For 10 films that contain magnesium, the table gives the band gap and ionisation energy as obtained from HSE06 calculations carried out with VASP 6.6.1. The geometries entering these calculations come from an earlier relaxation with r2SCAN.

| crystal | crystal structure | film | band gap (eV) | ionisation energy (eV) |
|---|---|---|---|---|
| MgH2(001) | rutile | 9.0 Å | 4.5 | 6.2 |
| MgZn2Se3(11-20) | P3m1 | 6.1 Å | 3.2 | 6.4 |
| MgZnCd3Te5(11-20) | R3m | 4.5 Å | 3.0 | 6.0 |
| MgZnO2(110) | P4/mmm | 12.7 Å | 2.9 | 5.5 |
| MgCdAsCl(11-20) | P3m1 | 4.4 Å | 2.1 | 5.9 |
| MgTe(10-10) | NiAs type | 10.9 Å | 2.1 | 6.1 |
| MgCd3O4(010) | Amm2 | 12.9 Å | 1.7 | 6.3 |
| CaMg2Sb2(10-11) | P-3m1 | 10.6 Å | 1.6 | 5.3 |
| Mg2Si(110) | antifluorite | 9.0 Å | 1.0 | 4.1 |
| Mg2C(110) | antifluorite | 7.7 Å | 0.9 | 4.2 |

The band gap and the ionisation energy go roughly hand in hand: a larger band gap usually comes with a higher ionisation energy. MgZnCd3Te5(11-20) and MgCd3O4(010) go against this trend. MgZnCd3Te5(11-20) has the larger band gap of the two (3.0 eV against 1.7 eV), yet its ionisation energy, 6.0 eV, is lower than that of MgCd3O4(010), 6.3 eV. The highest ionisation energy in the table belongs to MgZn2Se3(11-20) (6.4 eV), the lowest to Mg2Si(110) (4.1 eV).